Using VASP 6.6.1 with r2SCAN, the mean nearest-neighbour distance and band gap were computed for 10 crystals of space group Amm2. The table below summarises the results. The mean atomic mass was determined from the chemical formula and not from the calculations.

```
crystal      mean nearest-neighbour distance (Å)  band gap (eV)  mean atomic mass (u)
YNiC2                                       1.83           0.00                  42.9
Zr3TiO8                                     2.01           3.15                  37.5
Y4ZrHfO10                                   2.12           4.77                  49.1
TaW2MoN4                                    2.18           0.00                  87.6
Be3CdSeS3                                   2.21           2.03                  39.3
Nb6SiC2N3                                   2.26           0.00                  54.3
Ta3VSe10                                    2.36           0.43                  98.8
Zr3HfSi8                                    2.56           0.00                  56.4
Ti2VSi3                                     2.59           0.00                  38.5
Cs2Ag4BrCl5                                 2.75           2.72                  79.5
```

A mean band gap of 2.64 eV was found for the 3 crystals that contain zirconium, against 0.74 eV for the rest. Across these crystals, the mean atomic mass varied without any evident pattern with respect to the band gap.